The values in the following table are the mean nearest-neighbour distance and surface energy of 12 films that contain molybdenum. I obtained them from EAM calculations carried out in LAMMPS 22 Jul 2025.

| crystal | crystal structure | film | mean nearest-neighbour distance (Å) | surface energy (J/m²) |
|---|---|---|---|---|
| TiMo(010) | Cmmm | 14.0 Å | 2.76 | 1.76 |
| TaWMo(010) | Amm2 | 9.0 Å | 2.74 | 2.25 |
| Ta3WMo2(101) | P4/mmm | 6.1 Å | 2.74 | 2.56 |
| TaMo5(010) | Cmmm | 13.5 Å | 2.73 | 2.08 |
| TiTa4Mo5(110) | P4/mmm | 4.5 Å | 2.72 | 2.04 |
| W3Mo2(010) | Fmmm | 6.8 Å | 2.71 | 2.41 |
| WMo(110) | CsCl type | 9.0 Å | 2.71 | 2.39 |
| WMo4(010) | Fmmm | 8.8 Å | 2.71 | 2.24 |
| WMo2(10-10) | CdI2 type | 3.8 Å | 2.62 | 2.61 |
| TiCu2Mo(100) | Pmn2_1 | 6.6 Å | 2.60 | 1.41 |
| FeMo2(11-20) | CdI2 type | 8.7 Å | 2.60 | 2.00 |
| Ti3Co2Mo(110) | Fmm2 | 6.4 Å | 2.57 | 1.78 |

No crystal here exceeds the mean nearest-neighbour distance of TiMo(010), which is 2.76 Å, and none falls below that of Ti3Co2Mo(110), which is 2.57 Å. Between mean nearest-neighbour distance and surface energy there is no evident link in these data.